Each row of the table is one of 14 point defects in crystals that contain hydrogen, and the columns give the change in volume per atom and distance to the site's neighbours. These numbers were not measured but calculated, with SevenNet-l3i5 in SevenNet 0.13.0.

\begin{tabular}{lrrrr}
\hline
crystal & crystal structure & defect & change in volume (\%) & mean distance to neighbours (Å) \\
\hline
Na2PtH6 & Fm-3m & Li-doped, cell of 36 atoms & -3.6 & 2.46 \\
GdH2 & fluorite & 25\% Lu & -3.3 & 2.20 \\
NaTeHO4 & P2\_1/c & Hg-doped, cell of 28 atoms & -3.2 & 2.46 \\
LiH & rock salt & Mn-doped, cell of 54 atoms & -1.1 & 1.64 \\
CaNiH3 & cubic perovskite & Cd-doped, cell of 35 atoms & -0.2 & 2.60 \\
GaHO2 & Pmn2\_1 & Mg-doped, cell of 32 atoms & -0.1 & 2.10 \\
LaHO & P4/nmm & N-doped, cell of 24 atoms & 0.2 & 2.41 \\
SrLiTiH6 & F-43m & Sn-doped, cell of 36 atoms & 0.9 & 1.94 \\
LaH2F & P6/mmm & 4.17\% O & 1.3 & 2.37 \\
Th2GaH4 & I4/mcm & Sn-doped, cell of 42 atoms & 1.4 & 3.23 \\
TiH2 & fluorite & F-doped, cell of 24 atoms & 1.9 & 2.04 \\
CaH2CClO3 & C2/m & La-doped, cell of 32 atoms & 3.5 & 2.56 \\
YH2Cl & P6/mmm & 25\% Se & 3.5 & 2.68 \\
SrMg2FeH8 & P-3m1 & Bi-doped, cell of 36 atoms & 4.9 & 2.21 \\
\hline
\end{tabular}

Of all the crystals in the table, Bi-doped SrMg2FeH8 has the largest change in volume per atom, at 4.9 %, and Li-doped Na2PtH6 has the smallest change in volume per atom, at -3.6 %. Sorting the crystals by change in volume per atom does not bring any order into the distance to the site's neighbours. In this table, the two properties are not clearly related.